### Point defects in crystals that contain indium: change in volume per atom and distance to the site's neighbours

The change in volume per atom and distance to the site's neighbours shown here were calculated for 14 point defects in crystals that contain indium with UPET at the PET-OMat-S level.

| crystal | crystal structure | defect | change in volume (%) | mean distance to neighbours (Å) |
|---|---|---|---|---|
| LiIn2Cu3 | P-3m1 | 16.7% Ag | 3.60 | 2.78 |
| InRh | CsCl type | 12.5% Ni | -0.75 | 2.78 |
| AlInAs2 | R3m | 25% Cd | -0.52 | 2.67 |
| GaInP2 | P-4m2 | Pb-doped, cell of 32 atoms | 0.98 | 2.64 |
| Ga3In3As5P | Pmm2 | Cd-doped, cell of 24 atoms | -0.37 | 2.61 |
| Zn2InAgSe4 | Cm | Mg-doped, cell of 32 atoms | -0.93 | 2.58 |
| In3AsPN | P3m1 | 11.1% O | 1.36 | 2.57 |
| In6AsP5 | C222 | Ga-doped, cell of 24 atoms | -1.88 | 2.45 |
| Al3InN4 | P-43m | As-doped, cell of 32 atoms | 5.01 | 2.33 |
| InN | wurtzite | 5.56% Cd | 0.28 | 2.27 |
| AlInCdO4 | R3m | Ag-doped, cell of 28 atoms | -0.34 | 2.23 |
| GaIn3O6 | R3 | Mo-doped, cell of 40 atoms | -0.30 | 2.18 |
| InAgO2 | R-3m | 25% Mg | -4.31 | 2.15 |
| Al2GaInN4 | Cm | 12.5% Mg | 1.69 | 2.06 |

The table shows no clear relation between change in volume per atom and distance to the site's neighbours. The 4 crystals that contain nitrogen have a mean change in volume per atom of 2.08 %, the others one of -0.48 %.